The table below lists the effective electron mass and mean nearest-neighbour distance of 14 crystals of space group P6_3mc that contain oxygen, calculated with PBE in VASP 6.6.1.

```json
[
  {"crystal": "AlNO4", "electron mass (mₑ)": 0.72, "mean nearest-neighbour distance (Å)": 1.4135},
  {"crystal": "AlPO4", "electron mass (mₑ)": 0.60, "mean nearest-neighbour distance (Å)": 1.5639},
  {"crystal": "VAlO4", "electron mass (mₑ)": 2.98, "mean nearest-neighbour distance (Å)": 1.7202},
  {"crystal": "HfGeO4", "electron mass (mₑ)": 0.74, "mean nearest-neighbour distance (Å)": 1.7815},
  {"crystal": "Ba3GaPO7", "electron mass (mₑ)": 0.49, "mean nearest-neighbour distance (Å)": 1.8892},
  {"crystal": "Mg2Ge3O8", "electron mass (mₑ)": 0.31, "mean nearest-neighbour distance (Å)": 1.9363},
  {"crystal": "Mg2Ti3O8", "electron mass (mₑ)": 2.27, "mean nearest-neighbour distance (Å)": 1.9632},
  {"crystal": "MgZn2O3", "electron mass (mₑ)": 0.22, "mean nearest-neighbour distance (Å)": 1.9977},
  {"crystal": "ZnO", "electron mass (mₑ)": 0.12, "mean nearest-neighbour distance (Å)": 2.0036},
  {"crystal": "Zn2GeO3", "electron mass (mₑ)": 0.29, "mean nearest-neighbour distance (Å)": 2.0264},
  {"crystal": "Zn2SnO3", "electron mass (mₑ)": 0.45, "mean nearest-neighbour distance (Å)": 2.0532},
  {"crystal": "Mg2Hf3O8", "electron mass (mₑ)": 1.55, "mean nearest-neighbour distance (Å)": 2.0599},
  {"crystal": "Mg2Zr3O8", "electron mass (mₑ)": 1.98, "mean nearest-neighbour distance (Å)": 2.0747},
  {"crystal": "La4MgS6O", "electron mass (mₑ)": 2.22, "mean nearest-neighbour distance (Å)": 2.5587}
]
```

Of all entries, VAlO4 has the largest effective electron mass at 2.98 mₑ, while ZnO has the smallest at 0.12 mₑ. In this set, knowing the mean nearest-neighbour distance of a crystal says little about its effective electron mass.

For the 4 entries that contain zinc, the mean effective electron mass comes to 0.27 mₑ. For the rest it is 1.39 mₑ. Effective electron mass decreases at every step of the series Mg2Ti3O8 2.27 mₑ, Mg2Zr3O8 1.98 mₑ, Mg2Hf3O8 1.55 mₑ, where a single element moves down its group. Mg2Ti3O8 and MgZn2O3 have nearly the same mean nearest-neighbour distance (1.9632 Å and 1.9977 Å) but clearly different effective electron masses (2.27 mₑ and 0.22 mₑ).